### A computational survey of density of states near the Fermi level and mean nearest-neighbour distance in crystals of space group Fm-3m

We report the density of states near the Fermi level and mean nearest-neighbour distance of 15 crystals of space group Fm-3m. All values were obtained from AM05 calculations performed with VASP.

```json
[
  {"crystal": "CuPt7", "DOS within 0.2 eV of the Fermi level (states/eV per atom)": 1.2, "mean nearest-neighbour distance (Å)": 2.74},
  {"crystal": "Pt7Sb", "DOS within 0.2 eV of the Fermi level (states/eV per atom)": 1.1, "mean nearest-neighbour distance (Å)": 2.80},
  {"crystal": "LiPt7", "DOS within 0.2 eV of the Fermi level (states/eV per atom)": 1.1, "mean nearest-neighbour distance (Å)": 2.73},
  {"crystal": "AlFe3", "DOS within 0.2 eV of the Fermi level (states/eV per atom)": 0.9, "mean nearest-neighbour distance (Å)": 2.45},
  {"crystal": "Fe3Si", "DOS within 0.2 eV of the Fermi level (states/eV per atom)": 0.8, "mean nearest-neighbour distance (Å)": 2.39},
  {"crystal": "Cs2MoCl6", "DOS within 0.2 eV of the Fermi level (states/eV per atom)": 0.8, "mean nearest-neighbour distance (Å)": 2.67},
  {"crystal": "TiNbCl6", "DOS within 0.2 eV of the Fermi level (states/eV per atom)": 0.6, "mean nearest-neighbour distance (Å)": 2.38},
  {"crystal": "Ca6SiBiN2", "DOS within 0.2 eV of the Fermi level (states/eV per atom)": 0.5, "mean nearest-neighbour distance (Å)": 2.60},
  {"crystal": "Ca6PbBiN2", "DOS within 0.2 eV of the Fermi level (states/eV per atom)": 0.5, "mean nearest-neighbour distance (Å)": 2.64},
  {"crystal": "Cu7Rh", "DOS within 0.2 eV of the Fermi level (states/eV per atom)": 0.5, "mean nearest-neighbour distance (Å)": 2.55},
  {"crystal": "NiCu7", "DOS within 0.2 eV of the Fermi level (states/eV per atom)": 0.3, "mean nearest-neighbour distance (Å)": 2.51},
  {"crystal": "Cu7Pd", "DOS within 0.2 eV of the Fermi level (states/eV per atom)": 0.3, "mean nearest-neighbour distance (Å)": 2.56},
  {"crystal": "AlCu7", "DOS within 0.2 eV of the Fermi level (states/eV per atom)": 0.3, "mean nearest-neighbour distance (Å)": 2.55},
  {"crystal": "Ba2MgWS6", "DOS within 0.2 eV of the Fermi level (states/eV per atom)": 0.2, "mean nearest-neighbour distance (Å)": 2.58},
  {"crystal": "AlAg7", "DOS within 0.2 eV of the Fermi level (states/eV per atom)": 0.2, "mean nearest-neighbour distance (Å)": 2.85}
]
```

The mean nearest-neighbour distance ranges from 2.38 Å for TiNbCl6 to 2.85 Å for AlAg7. Within this table, no clear relation between the density of states near the Fermi level and the mean nearest-neighbour distance is apparent.